Reading a table of substitution energy and distance to the site's neighbours for sulfur-doped crystals

Here we look at 11 sulfur-doped crystals. For each one, the substitution energy and distance to the site's neighbours were computed with r2SCAN, using the unnamed code, and the results are collected in the table.

| crystal | crystal structure | defect | substitution energy (eV) | mean distance to neighbours (Å) |
|---|---|---|---|---|
| Ba3SrH6Se12N2 | P-6 | S-doped, cell of 24 atoms | −0.26 | 1.65 |
| CaNi3O4 | Pm-3n | S-doped, cell of 32 atoms | 3.00 | 2.08 |
| IrO2 | P4_2/mnm | S-doped, cell of 24 atoms | 2.17 | 2.12 |
| MgAl2O4 | Cmcm | S-doped, cell of 70 atoms | 6.17 | 2.20 |
| NbGaO4 | C2/m | S-doped, cell of 36 atoms | 4.18 | 2.25 |
| Ta2WMoC4 | Amm2 | S-doped, cell of 24 atoms | −1.11 | 2.36 |
| Al3CuP2Se2 | P-4m2 | S-doped, cell of 32 atoms | 0.64 | 2.43 |
| ThBaTe4 | C2/m | S-doped, cell of 36 atoms | −0.25 | 2.47 |
| Zr6CN3 | R3 | S-doped, cell of 30 atoms | 0.78 | 2.47 |
| Zr3NbN4 | Cmmm | S-doped, cell of 32 atoms | 2.30 | 2.49 |
| PbTe | rock salt | S-doped, cell of 32 atoms | −0.13 | 3.16 |

Of all the crystals listed, S-doped PbTe has the largest distance to the site's neighbours and S-doped Ba3SrH6Se12N2 the smallest distance to the site's neighbours, with 3.16 Å and 1.65 Å. For substitution energy and distance to the site's neighbours, this table shows no clear relation.

Each defect is neutral, and its energy is for atoms exchanged with the pure elements.